For 14 crystals of space group C2/m, we report the band gap and net spin moment per atom as obtained from calculations with RPBE, run in SIESTA 5.4.2. The crystal structures used here had already been relaxed with PBEsol before these calculations were run. The mean atomic mass in the table is not a result of the calculations but follows directly from the chemical formula.

| crystal | mean atomic mass (u) | band gap (eV) | net moment per atom (μB) |
|---|---|---|---|
| NaCrO2 | 26.75 | 1.795 | 0.000 |
| KCrO2 | 30.77 | 1.718 | 0.000 |
| LiCrO2 | 22.73 | 1.641 | 0.000 |
| Li2MnO3 | 19.47 | 1.584 | 0.500 |
| CuCrO2 | 36.88 | 1.380 | 0.000 |
| CrAgO2 | 47.97 | 0.963 | 0.000 |
| CrAuO2 | 70.24 | 0.788 | 0.000 |
| Mn5Se8 | 69.73 | 0.000 | 0.186 |
| Mn5S8 | 40.86 | 0.000 | 0.162 |
| Mn2Fe2Co | 56.10 | 0.000 | 1.709 |
| Sr2NbRuO6 | 46.52 | 0.000 | 0.096 |
| CoIr | 125.58 | 0.000 | 0.575 |
| Ni4Pt | 85.97 | 0.000 | 0.601 |
| Mn5O8 | 30.98 | 0.000 | 0.076 |

In the series Mn5O8 0.076 μB, Mn5S8 0.162 μB, Mn5Se8 0.186 μB, where only one element changes as it moves down its group, the net spin moment per atom rises at every step. In general, the band gap runs against the net spin moment per atom: where the net spin moment per atom is larger, the band gap is usually smaller. Set against Mn5O8, Li2MnO3 breaks the pattern: with 0.500 μB its net spin moment per atom is larger than the 0.076 μB of Mn5O8, but with 1.584 eV its band gap is larger than the 0.000 eV of Mn5O8. The 9 crystals that contain oxygen have a mean net spin moment per atom of 0.075 μB, compared with 0.647 μB for the rest.